**Table of minimum direct gap and mean nearest-neighbour distance for crystals that contain indium**

This table reports the minimum direct gap and mean nearest-neighbour distance of 9 crystals that contain indium, calculated with BEEF-vdW using VASP. No calculation is involved in the mean atomic mass, which follows from the composition given by the formula.

| crystal | minimum direct gap (eV) | mean nearest-neighbour distance (Å) | mean atomic mass (u) |
|---|---|---|---|
| InTe (I4/mcm) | 0.3 | 3.08 | 121 |
| AlGaIn2Te4 (I-42m) | 0.2 | 2.87 | 105 |
| Al3InSb4 (Amm2) | 0.6 | 2.73 | 85 |
| InO (I4/mmm) | 0.3 | 2.24 | 65 |
| AlIn4P5 (R3m) | 0.8 | 2.52 | 64 |
| Al3InAs4 (Amm2) | 1.0 | 2.51 | 62 |
| GaInP2 (P3m1) | 0.5 | 2.44 | 62 |
| AlGaIn2S4 (I-42m) | 0.5 | 2.49 | 57 |
| Al3InP4 (Amm2) | 1.7 | 2.40 | 40 |

Across the table, the mean nearest-neighbour distance ranges from 2.24 Å for InO to 3.08 Å for InTe. There is a general tendency for the mean atomic mass to be higher where the mean nearest-neighbour distance is larger.

Compared with InO, AlGaIn2S4 has a larger mean nearest-neighbour distance (2.49 Å vs. 2.24 Å) and still a lower mean atomic mass (57 u vs. 65 u), contrary to the trend. Each step down the group in Al3InP4 2.40 Å, Al3InAs4 2.51 Å, Al3InSb4 2.73 Å is accompanied by an increase in the mean nearest-neighbour distance.